# Computed distance to the site's neighbours and change in volume per atom for a set of point defects in crystals that contain germanium

Here we look at 11 point defects in crystals that contain germanium. Their distance to the site's neighbours and change in volume per atom, as listed below, are results of calculations with GFN1-xTB, performed in tblite.

```
crystal   crystal structure                                                               defect  mean distance to neighbours (Å)  change in volume (%)
Si3Ge4Sn               Pmm2                                           As-doped, cell of 32 atoms                             2.55                  -0.7
Si5Ge3                 Pmm2  Sb-doped, +1.5% biaxial strain in the (001) plane, cell of 32 atoms                             2.63                   0.4
Si3Ge5                   Cm                                           Al-doped, cell of 32 atoms                             2.49                   0.5
Ge3Sn                  P3m1                                           As-doped, cell of 36 atoms                             2.62                  -0.1
Si5Ge7                   Cm                                                              6.67% P                             2.45                  -0.8
Ge                 P6_3/mmc                                                             12.5% Ga                             2.58                   2.5
SiGe4                  R-3m                                           Bi-doped, cell of 30 atoms                             2.70                   1.9
Si2Ge7Sn                R3m                                            P-doped, cell of 30 atoms                             2.52                  -0.6
SiGe                   Pmna                       12.5% P, −3% biaxial strain in the (001) plane                             2.44                  -0.6
Si2Ge3                  R3m                                                              5.56% P                             2.47                  -1.0
Ge2Sn                  P3m1                                            B-doped, cell of 24 atoms                             2.25                  -4.0
```

The table suggests a connection between distance to the site's neighbours and change in volume per atom. Crystals with a larger distance to the site's neighbours usually show a larger change in volume per atom as well. Not every crystal fits this picture. For As-doped Si3Ge4Sn the distance to the site's neighbours is 2.55 Å, which is larger than the 2.49 Å of Al-doped Si3Ge5, but for Al-doped Si3Ge5 the change in volume per atom is 0.5 %, and that of As-doped Si3Ge4Sn, -0.7 %, is smaller. Of the crystals in the table, Ge with 12.5% Ga has the largest change in volume per atom, 2.5 %, and B-doped Ge2Sn has the smallest, -4.0 %.